### Table of mean nearest-neighbour distance and density for crystals that contain vanadium

The mean nearest-neighbour distance and density of 15 crystals that contain vanadium follow. They were calculated with VASP, using r2SCAN. The mean atomic mass is taken directly from the formula. The calculations describe each crystal but not its preparation. Some of these crystals are purely theoretical.

| crystal | structure | mean nearest-neighbour distance (Å) | density (g/cm³) | mean atomic mass (u) |
|---|---|---|---|---|
| VW | CsCl type | 2.658 | 13.479 | 117.4 |
| YNb2V4Sn6 | C222 | 2.841 | 7.806 | 91.6 |
| HfTiV2Se8 | Cmm2 | 2.501 | 5.817 | 80.0 |
| Hf2NbVN4 | Pmm2 | 2.189 | 10.821 | 69.6 |
| V2Pb3O8 | C2 | 1.878 | 7.136 | 65.5 |
| VW2Mo3C6 | P3m1 | 2.177 | 10.526 | 64.9 |
| TiVGa5 | Pmc2_1 | 2.665 | 6.748 | 63.9 |
| VGaNi2 | Heusler | 2.487 | 8.345 | 59.5 |
| SrVP2 | Cmce | 2.437 | 3.530 | 50.1 |
| TaV3B4 | Cm | 2.035 | 8.127 | 47.1 |
| TiNb4VN6 | Pmm2 | 2.138 | 7.490 | 46.2 |
| VS | I4_1md | 2.373 | 5.238 | 41.5 |
| VTlF8 | Amm2 | 1.905 | 5.073 | 40.7 |
| VCuO3 | R-3 | 1.830 | 5.457 | 32.5 |
| VFeO4 | Cmmm | 1.881 | 5.092 | 28.5 |

YNb2V4Sn6 has the largest mean nearest-neighbour distance in the table, 2.841 Å. VCuO3 has the smallest mean nearest-neighbour distance, 1.830 Å. In most cases a larger mean nearest-neighbour distance goes with a higher mean atomic mass. This is a tendency, not a law. Not every pair fits. For VS the mean nearest-neighbour distance is 2.373 Å and the mean atomic mass is 41.5 u. For V2Pb3O8 they are 1.878 Å and 65.5 u. The mean atomic mass of VS is lower, although its mean nearest-neighbour distance is larger. A close mean nearest-neighbour distance does not imply a close mean atomic mass. For VW the values are 2.658 Å and 117.4 u. For TiVGa5 they are 2.665 Å and 63.9 u.